This table holds bulk modulus, linear thermal expansion coefficient at 300 K and mean nearest-neighbour distance for 11 crystals that contain strontium. The values come from PBEsol calculations in VASP 6.6.1.

```
crystal	bulk modulus (GPa)	linear thermal expansion at 300 K (×10⁻⁶/K)	mean nearest-neighbour distance (Å)
SrBi3 (Cu3Au type)	49	23.5	3.53
Sr2SeS (P4/mmm)	49	14.3	3.05
SrSn2As2 (R-3m)	48	13.1	2.85
SrCaRu4P4 (Cmmm)	93	18.0	2.49
SrAgP (P6_3/mmc)	63	14.5	2.76
SrZn2N2 (P-3m1)	122	12.0	2.22
SrCa3Zn2N4 (Amm2)	83	11.3	2.06
BaSr2Hg3 (P-3m1)	31	23.2	3.40
BaSr3Te4 (Pm-3m)	35	15.2	3.35
SrSi2 (P4_332)	63	11.1	2.66
BaSr3 (Fm-3m)	12	23.7	4.10
```

As a rule, a larger mean nearest-neighbour distance goes with a lower bulk modulus in this table. SrBi3 runs against this: its mean nearest-neighbour distance is larger than that of BaSr3Te4 (3.53 Å against 3.35 Å), but its bulk modulus is higher (49 GPa against 35 GPa).